This table holds calculated formation energy and density for 14 crystals of space group R3m that contain arsenic. The method was MACE-MPA-0+D3(BJ), and the program MACE 0.3.16. The column for mean atomic mass is obtained from the formula of each crystal and not from the calculations.

| crystal | formation energy (eV/atom) | mean atomic mass (u) | density (g/cm³) |
|---|---|---|---|
| InTl3CdAs4Se | -0.04 | 122 | 6.828 |
| Sb3AsTe4Se2 | -0.14 | 111 | 6.496 |
| In2SbAs | -0.09 | 107 | 5.577 |
| In3TlCdAs4Se | -0.19 | 104 | 5.938 |
| In4CdAs4Se | -0.25 | 95 | 5.478 |
| In5SbAs2P2 | -0.13 | 91 | 5.265 |
| Ga5SbAs2P2 | -0.28 | 68 | 4.967 |
| Ga4SbAsP2 | -0.27 | 67 | 4.892 |
| Al2Ga3As5 | -0.36 | 64 | 4.642 |
| Ga4InAs2P3 | -0.30 | 64 | 4.731 |
| Al7Sb3As4 | -0.25 | 61 | 4.038 |
| GaBAs2 | 0.09 | 58 | 5.278 |
| Al3Ga2As3P2 | -0.43 | 51 | 3.879 |
| Al5SbAs2P2 | -0.38 | 47 | 3.446 |

Among these crystals the density is highest for InTl3CdAs4Se (6.828 g/cm³) and lowest for Al5SbAs2P2 (3.446 g/cm³). As a tendency, the crystals whose mean atomic mass is higher also show a higher density.

Ga4SbAsP2 and GaBAs2 do not follow the tendency. The mean atomic mass is 67 u for Ga4SbAsP2 and 58 u for GaBAs2, so higher for Ga4SbAsP2, while the density of Ga4SbAsP2 (4.892 g/cm³) is lower than that of GaBAs2 (5.278 g/cm³). Ga4SbAsP2 is the less dense of the two even though its atoms are heavier. The reason is that they take up more room, with a volume per atom of 22.80 Å³ against 18.12 Å³ for GaBAs2. Since density is the mean atomic mass divided by the volume per atom, the larger volume outweighs the heavier atoms.